# Results for crystals of the CsCl type: lattice parameter a, Fermi velocity, longitudinal speed of sound and bulk modulus

The table below lists the lattice parameter a, Fermi velocity, longitudinal speed of sound and bulk modulus of 9 crystals of the CsCl type, all calculated with LDA in VASP 6.6.1.

```
crystal,a (Å),mean Fermi velocity (×10⁵ m/s),longitudinal speed of sound (km/s),bulk modulus (GPa)
GaPd,3.0381,8.942,4.557,175.68
AlPd,3.0215,9.983,5.696,183.24
NbV,3.1107,4.108,5.221,197.85
CeTe,3.7560,1.013,3.797,68.30
VFe,2.8089,2.586,6.466,268.10
MgHg,3.3945,14.167,2.971,63.44
MnMo,2.9354,3.344,6.299,303.15
ScCd,3.4413,3.137,4.599,85.21
VMo,3.0157,7.301,6.415,257.13
```

In most cases, a crystal with a higher bulk modulus also showed a higher longitudinal speed of sound. One case ran the other way: GaPd, with the higher bulk modulus (175.68 GPa against 85.21 GPa for ScCd), had a longitudinal speed of sound of 4.557 km/s, lower than the 4.599 km/s of ScCd. The highest longitudinal speed of sound in the table was found for VFe, at 6.466 km/s. The lowest longitudinal speed of sound was that of MgHg, at 2.971 km/s. Mean longitudinal speed of sound: 6.034 km/s for the 3 crystals that contain vanadium, 4.653 km/s for the others.